The 14 crystals that contain nickel in the table below were treated with LDA in GPAW, and their calculated density, density of states near the Fermi level and volume per atom are listed. The mean atomic mass is not a calculated quantity but follows directly from the chemical formula.

```
crystal,structure,density (g/cm³),DOS within 0.2 eV of the Fermi level (states/eV per atom),mean atomic mass (u),volume per atom (Å³)
HfNi2,cubic Laves,12.716,0.67,98.6,12.88
TiCoNiIr,Pmmm,12.512,0.93,89.4,11.87
NiRu,CsCl type,11.413,1.10,79.9,11.62
LuNiPtSi2,I4mm,10.617,0.40,97.0,15.17
Al3NiIrRu,P3m1,9.569,0.44,72.2,12.52
Al3NiRhIr,P3m1,9.527,0.52,72.5,12.63
NiGe,Pnma,8.566,0.29,65.7,12.73
MnNi,CsCl type,8.343,1.06,56.8,11.31
NiTe2,CdI2 type,8.254,0.51,104.6,21.05
ScInNi2,Heusler,8.098,0.59,69.3,14.21
Al3CoNiRu,P3m1,7.031,0.45,49.9,11.79
AlNi,CsCl type,6.248,0.39,42.8,11.39
AlCoNi,half-Heusler,6.219,1.63,48.2,12.87
MgNiAs,half-Heusler,5.792,0.50,52.6,15.09
```

Values of the density of states near the Fermi level range from 0.29 states/eV per atom for NiGe to 1.63 states/eV per atom for AlCoNi. No clear relationship between the density of states near the Fermi level and the volume per atom is apparent in this table. Separating the table into the 3 crystals that contain cobalt and the others gives mean densities of states near the Fermi level of 1.00 states/eV per atom and 0.59 states/eV per atom respectively.